Below are 11 films with (110) faces. For each one, the table shows the mean nearest-neighbour distance and ionisation energy that come out of our r2SCAN+D3(BJ) calculations in the unnamed plane-wave code.

```
crystal,crystal structure,film,mean nearest-neighbour distance (Å),ionisation energy (eV)
SiO2(110),rutile,8.9 Å,1.725,8.071
Li2ClF(110),P4/mmm,21.2 Å,2.101,7.917
CdF2(110),fluorite,15.2 Å,2.294,7.640
ThGeO4(110),I4_1/amd,12.8 Å,1.853,7.329
ZnCN2(110),I-42d,15.5 Å,1.399,6.279
GaN(110),–,"10 Å, Ga at the surface",1.901,5.945
GaAlP2(110),I-42d,9.6 Å,2.333,5.760
AlGa2N3(110),–,"10 Å, Al at the surface",1.872,5.691
MgHgTe2(110),I-42d,13.7 Å,2.763,5.597
Hf2InPt2Sb(110),I-42d,4.5 Å,2.624,4.135
SrCaSbI(110),P4/mmm,9.9 Å,3.183,3.664
```

SrCaSbI(110) has the largest mean nearest-neighbour distance in the table, 3.183 Å, and ZnCN2(110) has the smallest, 1.399 Å. When the mean nearest-neighbour distance goes up, the ionisation energy mostly goes down. Take Li2ClF(110) and ZnCN2(110). The mean nearest-neighbour distance of Li2ClF(110) is larger, 2.101 Å against 1.399 Å, but its ionisation energy, 7.917 eV, is higher than that of ZnCN2(110), 6.279 eV. CdF2(110) and GaAlP2(110) have almost the same mean nearest-neighbour distance, 2.294 Å and 2.333 Å, but their ionisation energy differs clearly: 7.640 eV against 5.760 eV.